Here we turn to 9 crystals that contain fluorine. Their band gaps, as listed in the table, come from calculations with revPBE+D3(BJ) performed in CP2K 2026.2. Relaxation of the crystal structures had been carried out with PBEsol before the present calculations. Only the mean atomic mass is independent of the calculations. It is obtained from the formula of each crystal.

| crystal | mean atomic mass (u) | band gap (eV) |
|---|---|---|
| AgF (CsCl type) | 63 | 0.00 |
| BaSr3HF7 (Amm2) | 45 | 5.10 |
| Sr3ZnHF7 (Amm2) | 39 | 3.03 |
| LiAgF2 (P4/mmm) | 38 | 0.89 |
| Sr3CaHF7 (Amm2) | 36 | 5.35 |
| Sr3MgHF7 (Amm2) | 35 | 4.59 |
| Li3AgF4 (Im-3m) | 26 | 1.89 |
| KNaMgF4 (I4mm) | 23 | 6.55 |
| LiF (CsCl type) | 13 | 8.11 |

At the upper end of the band gap values stands LiF with 8.11 eV. The lower end is held by AgF, with 0.00 eV. Where the mean atomic mass is higher, the band gap is usually smaller. The tendency is not without exceptions. Thus BaSr3HF7 has a higher mean atomic mass than Li3AgF4 (45 u against 26 u), yet its band gap is larger: 5.10 eV compared with 1.89 eV. A mean band gap of 0.93 eV holds for the 3 crystals that contain silver, and one of 5.46 eV for all other entries.

As a rule, revPBE+D3(BJ) gives band gaps that are smaller than those found by measurement.